Calculated degree of spin polarisation near the Fermi level and density of states near the Fermi level for 7 crystals that contain lanthanum are given in the table. The calculations used PBE as implemented in VASP. The geometries used here come from an earlier relaxation with PBEsol. The mean atomic mass requires no calculation beyond the formula itself.

```
crystal	structure	degree of spin polarisation (%)	mean atomic mass (u)	DOS within 0.2 eV of the Fermi level (states/eV per atom)
LaNi5	P6/mmm	29.28	72.06	0.964
LaMnSi2	Cmcm	18.42	62.50	0.415
La2VCuS6	Fm-3m	52.54	58.47	0.560
La2GaFeO6	P4/mmm	66.02	49.94	0.298
La2TiFeO6	Fm-3m	26.57	47.75	0.622
La2TiMnO6	Fm-3m	97.63	47.66	0.297
LaVO3	Imma	98.85	47.57	0.550
```

- As a rule, though not without exceptions, a higher degree of spin polarisation near the Fermi level goes together with a lower mean atomic mass in this table.
- Compare La2VCuS6 with La2TiFeO6. The degree of spin polarisation near the Fermi level is 52.54 % for La2VCuS6 and 26.57 % for La2TiFeO6, so it is higher for La2VCuS6, yet the mean atomic mass of La2VCuS6, 58.47 u, is higher than the 47.75 u of La2TiFeO6.
- The 4 crystals that contain oxygen have a mean degree of spin polarisation near the Fermi level of 72.27 %, against 33.41 % for the others.
- The highest degree of spin polarisation near the Fermi level in the table belongs to LaVO3 (98.85 %), and the lowest to LaMnSi2 (18.42 %).